Table of electron affinity, band gap and ionisation energy: films with (100) faces that contain oxygen

Calculations with HSE06@PBE in GPAW give the electron affinity, band gap and ionisation energy of the 11 films with (100) faces that contain oxygen collected in the table. The geometries were not relaxed with the method used here but beforehand with PBE.

```
crystal         crystal structure                   film  electron affinity (eV)  band gap (eV)  ionisation energy (eV)
Cs2C2SN2O(100)                  –  8 Å, O at the surface                     0.9           5.17                   6.070
LaClO(100)                 P4/nmm                  4.1 Å                     1.1           6.92                   8.048
ZrHfO4(100)                  Pmmn                  5.4 Å                     1.7           4.41                   6.066
SiO2(100)                  Pna2_1                  5.1 Å                     2.3           7.47                   9.774
MgSiO3(100)                  C2/m                 10.4 Å                     3.1           4.85                   7.930
Si2SO3(100)                     –  8 Å, S at the surface                     3.3           1.69                   4.959
Ta2O5(100)                   Cmmm                  7.7 Å                     3.3           4.40                   7.687
SiGeN2O(100)                 P2_1                  4.8 Å                     3.9           3.96                   7.832
NbGaO4(100)                  Cmmm                  6.5 Å                     5.2           3.74                   8.933
AlGaTeO6(100)             P-42_1m                  4.6 Å                     5.9           3.55                   9.416
GeSnO4(100)                  Cmmm                  9.8 Å                     7.2           1.95                   9.113
```

Of all the crystals listed, SiO2(100) has the largest band gap (7.47 eV) and Si2SO3(100) the smallest (1.69 eV). By and large, the band gap falls as the electron affinity rises in this table, so that a larger electron affinity usually means a smaller band gap. The tendency has exceptions. One is NbGaO4(100), which has a larger electron affinity than Si2SO3(100) (5.2 eV against 3.3 eV) but a band gap of 3.74 eV, larger than the 1.69 eV of Si2SO3(100).